The table below lists the Young's modulus and Drude plasma energy of 17 crystals that contain zirconium, all calculated with PBEsol in the unnamed code.

| crystal | structure | Young's modulus (GPa) | Drude plasma energy (eV) |
|---|---|---|---|
| ZrNbN | P3m1 | 254.90 | 2.80 |
| ZrVSi2 | P4/mmm | 99.60 | 3.47 |
| Zr2AlSb3 | P-4m2 | 169.77 | 3.66 |
| Zr2PC | P-3m1 | 183.67 | 3.70 |
| ZrTiSi | P4/nmm | 174.81 | 3.72 |
| Zr2Hf2C | P4/mmm | 166.59 | 3.89 |
| ZrV2 | cubic Laves | 39.33 | 4.20 |
| ZrTaSi2 | R-3m | 154.96 | 4.39 |
| ZrMoN | P3m1 | 292.67 | 4.47 |
| Zr2Hf2O | P4/mmm | 188.60 | 4.86 |
| Zr2BC | P-3m1 | 285.70 | 4.93 |
| ZrTiSi2Ge2 | F222 | 241.06 | 5.12 |
| ZrTiSi3Ge | C2 | 243.50 | 5.19 |
| ZrHfAsC | P4/mmm | 265.60 | 5.54 |
| ZrIr3 | Cu3Au type | 422.35 | 6.25 |
| ZrHf2CN2 | P3m1 | 442.13 | 6.98 |
| Zr2TiN3 | P-3m1 | 419.29 | 7.31 |

A higher Young's modulus usually goes together with a higher Drude plasma energy in this table. The comparison of ZrNbN with ZrTaSi2 runs against this pattern. Although ZrNbN has a higher Young's modulus (254.90 GPa versus 154.96 GPa), its Drude plasma energy of 2.80 eV is lower than that of ZrTaSi2 (4.39 eV).